### The shear modulus and mean nearest-neighbour distance of crystals of four elements

The table below lists the shear modulus and mean nearest-neighbour distance of 10 crystals of four elements, all of which were calculated with SevenNet-l3i5+D3(BJ) in SevenNet.

```
crystal       structure  shear modulus (GPa)  mean nearest-neighbour distance (Å)
SiGeSn2O8          Cmmm                  114                                 1.87
Mg2AlGa3O8         R-3m                   76                                 1.96
Rb3Ta3B2O12       P-62m                   73                                 1.86
Y2GaInN4          P-42m                   34                                 2.09
GaCuTeSe     I2_12_12_1                   21                                 2.46
La3YI4O4           I4mm                   18                                 2.68
Mo4Te3SeS4           Cm                   15                                 2.50
In4TeSeS2            Cm                   11                                 2.59
Hg3Sb2S2Cl8        C2/m                    9                                 2.52
RbLiBrCl            R3m                    7                                 2.85
```

The highest shear modulus in the table belongs to SiGeSn2O8 (114 GPa), and the lowest to RbLiBrCl (7 GPa). As the mean nearest-neighbour distance becomes larger, the shear modulus generally becomes lower, though a few crystals may depart from this pattern. This tendency does not hold everywhere. La3YI4O4 has a larger mean nearest-neighbour distance than Hg3Sb2S2Cl8 (2.68 Å against 2.52 Å), yet its shear modulus of 18 GPa is higher than the 9 GPa of Hg3Sb2S2Cl8.